# Calculated effective electron mass, band gap and effective hole mass for crystals of three elements

This table holds calculated effective electron mass, band gap and effective hole mass for 14 crystals of three elements. The method was WC, and the program was SIESTA 5.4.2. Relaxation of the structures was done earlier, with PBEsol.

```
crystal   structure  electron mass (mₑ)  band gap (eV)  hole mass (mₑ)
SiCO4          P2_1                 0.8           6.37             2.5
Si3GeO8        C2/m                 0.5           3.69             1.3
SiGeO4       I4_1md                 0.4           2.82             1.3
GaAlN2         P3m1                 0.2           2.80             0.7
AlGaO3          R3m                 0.3           2.64             0.8
TaNb3O10         P1                 1.3           2.57             4.1
AlInO3          R3c                 0.3           2.40             2.8
GaAlP2         P3m1                 0.3           1.40             0.3
Al4AsP3       P-43m                 0.3           1.12             0.3
Si4GeC5         R3m                 0.3           1.11             0.5
TiNi2O4      spinel                 2.6           0.74             1.6
BaCa2As2     Cmc2_1                 0.3           0.69             0.4
Mg6SnO7        R-3m                 0.8           0.56             1.4
GaIn4P5         R3m                 0.1           0.55             0.1
```

The largest effective hole mass is that of TaNb3O10, at 4.1 mₑ, and the smallest is that of GaIn4P5, at 0.1 mₑ. Crystals with a larger effective hole mass mostly have a larger effective electron mass as well. AlInO3 and Si3GeO8 go against this tendency. The effective hole mass of AlInO3 is 2.8 mₑ and that of Si3GeO8 is 1.3 mₑ, but the effective electron mass of AlInO3, 0.3 mₑ, is smaller than that of Si3GeO8, 0.5 mₑ. GaAlN2 and GaAlP2 are also an exception: GaAlN2 has the larger effective hole mass (0.7 mₑ against 0.3 mₑ), yet its effective electron mass is smaller (0.2 mₑ against 0.3 mₑ). For the 8 crystals that contain oxygen, the effective hole mass averages 2.0 mₑ. The remaining crystals average 0.4 mₑ.